For 8 crystals that contain indium, the table reports transverse speed of sound, elastic constant C44 and elastic constant C13 as obtained from calculations with SevenNet-0. These calculations were carried out in SevenNet.

```
crystal	structure	transverse speed of sound (km/s)	C44 (GPa)	C13 (GPa)
GaInO3	R3c	2.972	49	93
LiTi2InO6	R3	3.458	47	67
Al2In3As4P	R3m	2.047	14	32
Zr2InC	P6_3/mmc	2.435	41	95
ScInN2	P4/nmm	3.787	101	131
InTlS2	P6_3/mmc	1.611	14	28
ZnInNiSn	P3m1	1.544	23	61
In2CS	R3m	2.278	19	39
```

Crystals with a higher transverse speed of sound tend to have a higher elastic constant C44. One exception concerns Al2In3As4P and ZnInNiSn. Of the two, Al2In3As4P has the higher transverse speed of sound, at 2.047 km/s compared with 1.544 km/s. Its elastic constant C44 of 14 GPa is nevertheless lower than the 23 GPa found for ZnInNiSn. At 3.787 km/s, the transverse speed of sound of ScInN2 is the highest in the set. At 1.544 km/s, that of ZnInNiSn is the lowest.